Work function and mean nearest-neighbour distance of films with (001) faces that contain copper

Here are the work function and mean nearest-neighbour distance of 10 films with (001) faces that contain copper, as obtained from PBEsol calculations with VASP 6.6.1.

| crystal | crystal structure | film | work function (eV) | mean nearest-neighbour distance (Å) |
|---|---|---|---|---|
| Ca2CuO3(001) | Immm | 6.0 Å | 2.7 | 2.08 |
| Sr2CuO4(001) | – | 12 Å, Sr at the surface | 3.8 | 2.09 |
| CuP2(001) | P2_1/c | 3.4 Å | 5.2 | 2.17 |
| CoCu5(001) | P2/m | 18.5 Å | 5.0 | 2.47 |
| Cu(001) | – | 7 Å, Cu at the surface | 4.6 | 2.49 |
| Mg3Al4Ga2Cu3(001) | – | 11 Å, Ga at the surface | 4.5 | 2.53 |
| TiCuSi(001) | – | 9 Å, Si at the surface | 3.5 | 2.53 |
| Cu2Au3(001) | – | 7 Å, Cu at the surface | 4.6 | 2.56 |
| Mg3Al4In2Cu3(001) | – | 11 Å, In at the surface | 4.2 | 2.58 |
| Al2Cu(001) | Immm | 8.3 Å | 4.2 | 2.66 |

The work function ranges from 2.7 eV for Ca2CuO3(001) up to 5.2 eV for CuP2(001). There is no clear trend between the work function and the mean nearest-neighbour distance here.